Calculations with PBEsol in Quantum ESPRESSO 7.5 gave the density and volume per atom of 9 crystals of three elements, which are listed in the table.

```
crystal	density (g/cm³)	volume per atom (Å³)
Hf4TaC5 (R-3m)	13.262	11.957
HfVSe4 (Cmmm)	6.617	22.810
W3Si4Ge2 (C2/m)	10.755	13.880
Na3YCl6 (R-3)	2.330	26.409
Cd2ReC2 (Imm2)	7.918	18.247
SiGeSn2 (P3m1)	5.078	27.645
AlSbP2 (P3m1)	3.468	25.220
Hf3N2O3 (Cmc2_1)	9.194	13.805
Cu3AuSn4 (P2/m)	9.260	19.332
```

The density ranged from 2.330 g/cm³ for Na3YCl6 to 13.262 g/cm³ for Hf4TaC5. Where the density was higher, the volume per atom was mostly smaller. An example that did not follow was W3Si4Ge2 against Hf3N2O3. The density was 10.755 g/cm³ for W3Si4Ge2 and 9.194 g/cm³ for Hf3N2O3, yet the volume per atom of W3Si4Ge2 (13.880 Å³) was larger than that of Hf3N2O3 (13.805 Å³). The mean atomic mass of W3Si4Ge2 is 90 u, while that of Hf3N2O3 is 76 u. This is why W3Si4Ge2 ends up denser than Hf3N2O3, even though each of its atoms occupies more volume. Of the crystals in the table, 3 contain hafnium. Their mean density was 9.691 g/cm³, against 6.468 g/cm³ for the others.